The table lists the band gaps of 18 crystals that contain strontium, calculated with HSE06 in Quantum ESPRESSO. Prior to these calculations, the structures were relaxed with PBEsol. Unlike the other columns, the mean atomic mass follows directly from the formula.

\begin{tabular}{lrrr}
\hline
crystal & structure & mean atomic mass (u) & band gap (eV) \\
\hline
SrCaH4 & P4/mmm & 22 & 1.08 \\
SrCN2 & R-3m & 32 & 4.37 \\
SrTiO3 & I4/mcm & 37 & 3.43 \\
SrC2 & P-1 & 37 & 3.06 \\
SrC2 & I4/mmm & 37 & 2.79 \\
Sr2ZrTiO6 & I4/m & 41 & 4.26 \\
Sr2HfTiO6 & I4/m & 50 & 4.24 \\
BaSrZr2O6 & Imm2 & 50 & 5.05 \\
Sr2PH & P3m1 & 52 & 2.20 \\
BaSrHfTiO6 & I-4 & 55 & 4.05 \\
BaSrZrHfO6 & F-43m & 59 & 4.83 \\
SrS & rock salt & 60 & 3.40 \\
BaSrCl4 & P4/mmm & 61 & 6.45 \\
Sr3SiO & Imma & 61 & 0.56 \\
Sr3SiS & Imma & 65 & 1.01 \\
Ba3SrCl8 & Pm-3m & 65 & 6.39 \\
Sr2Si & Pnma & 68 & 0.75 \\
NaSr2SiI & P4mm & 71 & 0.27 \\
\hline
\end{tabular}

Of the crystals listed, BaSrCl4 has the largest band gap (6.45 eV) and NaSr2SiI the smallest band gap (0.27 eV). In these data, the mean atomic mass gives no clear indication of the band gap. Crystals that contain silicon, 4 in number, average a band gap of 0.65 eV. The rest average 3.97 eV. SrS and BaSrCl4 have nearly the same mean atomic mass (60 u and 61 u), but their band gap differs clearly: 3.40 eV against 6.45 eV.